**Computed isotopically pure lattice thermal conductivity at 300 K and maximum zone-centre phonon frequency without LO shift of crystals of space group R3m**

Below are isotopically pure lattice thermal conductivity at 300 K and maximum zone-centre phonon frequency without LO shift of 7 crystals of space group R3m, calculated with PET-OMAD-S using UPET 0.3.1.

```
crystal     lattice thermal conductivity at 300 K, single isotopes (W/(m K))  max. phonon at Γ, no LO shift (cm⁻¹)
Zn5Te2Se3                                                              10.20                                 231.2
AlInSbAs                                                               14.80                                 339.5
AlGa3InAs5                                                             14.93                                 357.7
Al5Sb4As                                                               25.63                                 346.2
AlInAsP                                                                29.10                                 411.8
AlGa3InN5                                                              65.93                                 757.1
Si3Ge                                                                  69.49                                 487.7
```

As a rule, the entries with a higher isotopically pure lattice thermal conductivity at 300 K are also those with a higher maximum zone-centre phonon frequency without LO shift. The trend does not hold for Al5Sb4As and AlGa3InAs5. Although the isotopically pure lattice thermal conductivity at 300 K of Al5Sb4As is higher (25.63 W/(m K) versus 14.93 W/(m K)), its maximum zone-centre phonon frequency without LO shift is lower (346.2 cm⁻¹ versus 357.7 cm⁻¹). Maximum zone-centre phonon frequency without LO shift ranges from 231.2 cm⁻¹ for Zn5Te2Se3 up to 757.1 cm⁻¹ for AlGa3InN5.